Below are the density of states near the Fermi level and change in volume per atom of 12 point defects in crystals that contain copper. None of these values is measured: each was calculated with r2SCAN, using GPAW.

| crystal | crystal structure | defect | DOS within 0.4 eV of the Fermi level (states/eV per atom) | change in volume (%) |
|---|---|---|---|---|
| CuAg | P4/nmm | 25% Cd | 0.27 | 7.24 |
| MgAl2Cu | Cmcm | 25% Au | 0.26 | 2.70 |
| Cu3SbS4 | I-42m | 16.7% Zn | 0.30 | 2.63 |
| Al2Cu | I4/mcm | 25% Ir | 0.36 | 2.39 |
| Cu3Sn | P6_3/mmc | 25% Pb | 0.28 | 2.02 |
| Cu3Ag | C2/m | 8.33% Pd | 0.28 | 1.88 |
| Al2CuIr | Pmmm | 25% Si, −3% biaxial strain in the (100) plane | 0.34 | 0.27 |
| ZnCu | CsCl type | 25% Li | 0.26 | -1.03 |
| Cu2SeBr | R3m | 25% Cl | 0.54 | -1.75 |
| SrCu2As2 | P-3m1 | 25% S | 0.52 | -2.26 |
| CaCu5 | P6/mmm | 16.7% Ta | 0.43 | -2.29 |
| LaCu5 | P6/mmm | 25% Hf | 0.57 | -3.54 |

On the whole, the density of states near the Fermi level is lower where the change in volume per atom is larger. Compare Cu3SbS4 with 16.7% Zn with ZnCu with 25% Li: Cu3SbS4 with 16.7% Zn has the larger change in volume per atom (2.63 % against -1.03 %) but the higher density of states near the Fermi level (0.30 states/eV per atom against 0.26 states/eV per atom).